Here we compare 7 point defects in crystals that contain oxygen by their maximum gap near the Fermi level, distance to the site's neighbours and change in volume per atom. Every value comes from an r2SCAN calculation in VASP 6.6.1.

```json
[
  {"crystal": "MgZn2O3", "crystal structure": "P2_1/m", "defect": "Li-doped, cell of 24 atoms", "max. gap near the Fermi level (eV)": 2.68, "mean distance to neighbours (Å)": 2.15, "change in volume (%)": -1.012},
  {"crystal": "WO3", "crystal structure": "P4/nmm", "defect": "25% Ti", "max. gap near the Fermi level (eV)": 1.64, "mean distance to neighbours (Å)": 1.92, "change in volume (%)": -0.145},
  {"crystal": "TaAlO4", "crystal structure": "Cmmm", "defect": "Si-doped, cell of 24 atoms", "max. gap near the Fermi level (eV)": 1.38, "mean distance to neighbours (Å)": 1.81, "change in volume (%)": -1.716},
  {"crystal": "YClO", "crystal structure": "P4/nmm", "defect": "F-doped, cell of 24 atoms", "max. gap near the Fermi level (eV)": 5.09, "mean distance to neighbours (Å)": 2.38, "change in volume (%)": -0.586},
  {"crystal": "MgZn4O5", "crystal structure": "I-4m2", "defect": "25% Al", "max. gap near the Fermi level (eV)": 1.20, "mean distance to neighbours (Å)": 1.83, "change in volume (%)": 0.301},
  {"crystal": "Mg5ZnO6", "crystal structure": "C2/m", "defect": "P-doped, cell of 24 atoms", "max. gap near the Fermi level (eV)": 2.41, "mean distance to neighbours (Å)": 2.33, "change in volume (%)": 8.608},
  {"crystal": "NaIO2F2", "crystal structure": "Cmcm", "defect": "Pb-doped, cell of 24 atoms", "max. gap near the Fermi level (eV)": 2.59, "mean distance to neighbours (Å)": 2.44, "change in volume (%)": 7.181}
]
```

F-doped YClO has the largest maximum gap near the Fermi level in the table, 5.09 eV, while MgZn4O5 with 25% Al has the smallest, 1.20 eV. Where the distance to the site's neighbours is larger, the maximum gap near the Fermi level tends to be larger too. Compare MgZn4O5 with 25% Al with Si-doped TaAlO4. The distance to the site's neighbours is larger for MgZn4O5 with 25% Al, 1.83 Å against 1.81 Å, and still the maximum gap near the Fermi level of MgZn4O5 with 25% Al is smaller: 1.20 eV against 1.38 eV.